### Band gaps of crystals of three elements

For 11 crystals of three elements, the band gaps were calculated with DSH using VASP 6.6.1, and the results are collected in the table below. Prior to these calculations, all structures had been relaxed using PBEsol. The column for mean atomic mass follows from each formula alone and is independent of the calculations.

```
crystal            band gap (eV)  mean atomic mass (u)
ScAlN2 (Pmc2_1)             3.51                  25.0
NbAlO4 (P2_12_12)           4.54                  30.6
ScNbO4 (Cmmm)               4.32                  33.6
Al2GaP3 (Imm2)              2.36                  36.1
ZnSiP2 (I-42d)              1.96                  38.9
Zr2N2O (I4/mmm)             3.32                  45.3
Al2GaAs3 (Imm2)             2.16                  58.1
ZnSiAs2 (I-42d)             1.74                  60.8
GdInO3 (P3m1)               3.95                  64.0
GdInO3 (P-3m1)              3.47                  64.0
Cs2PtCl6 (Fm-3m)            5.00                  74.8
```

At 5.00 eV, the band gap of Cs2PtCl6 exceeds that of every other entry, and at 1.74 eV, the band gap of ZnSiAs2 is below all the rest. No clear relationship between the band gap and the mean atomic mass emerges from this table.